Computed Young's modulus, Poisson's ratio, minimum optical phonon frequency and bulk modulus of crystals that contain antimony

Below are 8 crystals that contain antimony with their Young's modulus, Poisson's ratio, minimum optical phonon frequency and bulk modulus. All values are calculated: PBE+D3(BJ), run in SIESTA 5.4.2.

| crystal | Young's modulus (GPa) | Poisson's ratio | min. optical phonon at Γ (cm⁻¹) | bulk modulus (GPa) |
|---|---|---|---|---|
| BiSbI6 (R3) | 20.2 | 0.2657 | 36.92 | 14.36 |
| Na6BiSb (P-6m2) | 33.8 | 0.2310 | 44.05 | 20.92 |
| AlGa2In2Sb5 (Imm2) | 63.6 | 0.2685 | 36.72 | 45.79 |
| Al2SbAs (P3m1) | 83.8 | 0.2734 | 53.65 | 61.63 |
| Ba2LaSbO6 (C2/m) | 88.0 | 0.3743 | 49.99 | 116.72 |
| Ga4SbAsP2 (P-42m) | 103.3 | 0.2406 | 63.99 | 66.36 |
| InBSbP (R3m) | 114.8 | 0.2449 | 66.13 | 74.98 |
| Sr2InSbO6 (P4/mmm) | 146.1 | 0.3052 | -28.14 | 125.06 |

The bulk modulus ranges from 14.36 GPa for BiSbI6 to 125.06 GPa for Sr2InSbO6. Where the Young's modulus is higher, the bulk modulus is mostly higher as well. Compare Ga4SbAsP2 and Ba2LaSbO6. The Young's modulus of Ga4SbAsP2 is higher (103.3 GPa against 88.0 GPa), but its bulk modulus, 66.36 GPa, is lower than that of Ba2LaSbO6, 116.72 GPa. In this table I list a negative frequency where the mode is imaginary. An imaginary mode means the structure is not stable in this form.